**Crystals of space group P2/c that contain oxygen: computed lattice parameter b and lattice parameter a**

This table lists the lattice parameter b and lattice parameter a of 12 crystals of space group P2/c that contain oxygen. All values were calculated with PBE in Quantum ESPRESSO 7.5.

```
crystal	b (Å)	a (Å)
Cd2SO4	4.63	6.247
Mg2SO4	4.55	5.950
HfSnO4	5.69	5.694
ZrTiO4	5.53	5.519
LaTaO4	5.77	5.333
YTaO4	5.53	5.147
ScNbO4	5.74	4.837
ScTaO4	5.75	4.833
VInO4	5.72	4.776
PtWO4	6.07	4.773
ZnWO4	5.82	4.736
NiWO4	5.71	4.613
```

Crystals with a larger lattice parameter a tend to have a smaller lattice parameter b. The tendency does not always hold. For LaTaO4 the lattice parameter a is 5.333 Å, for NiWO4 it is 4.613 Å. The lattice parameter b of LaTaO4 is 5.77 Å, which is larger than the 5.71 Å of NiWO4. Here is a group series: ScTaO4 4.833 Å, YTaO4 5.147 Å, LaTaO4 5.333 Å. Only one element is swapped, each time for the next one down. The lattice parameter a increases at each step. Of all crystals here, Cd2SO4 has the largest lattice parameter a: 6.247 Å. NiWO4 has the smallest lattice parameter a: 4.613 Å.